# Calculated maximum zone-centre phonon frequency without LO shift, mean nearest-neighbour distance and density for crystals that contain molybdenum

Below are the maximum zone-centre phonon frequency without LO shift, mean nearest-neighbour distance and density of 6 crystals that contain molybdenum. Each value was computed with r2SCAN+rVV10 in VASP.

\begin{tabular}{lrrrr}
\hline
crystal & structure & max. phonon at Γ, no LO shift (cm⁻¹) & mean nearest-neighbour distance (Å) & density (g/cm³) \\
\hline
MoSnS4 & P-6m2 & 432.76 & 2.499 & 4.705 \\
MoO3 & P2\_1/m & 1039.04 & 1.760 & 4.858 \\
MoSeS & P-6m2 & 459.54 & 2.468 & 5.929 \\
MoTeS & R3m & 416.14 & 2.523 & 6.634 \\
MoTe2 & P6\_3/mmc & 292.47 & 2.724 & 7.537 \\
WMoO4 & P-6m2 & 743.08 & 2.036 & 8.405 \\
\hline
\end{tabular}

Knowing the density of a crystal in this table does not allow a useful estimate of its maximum zone-centre phonon frequency without LO shift. No crystal in the table exceeds the density of WMoO4, which is 8.405 g/cm³, and none falls below that of MoSnS4, which is 4.705 g/cm³.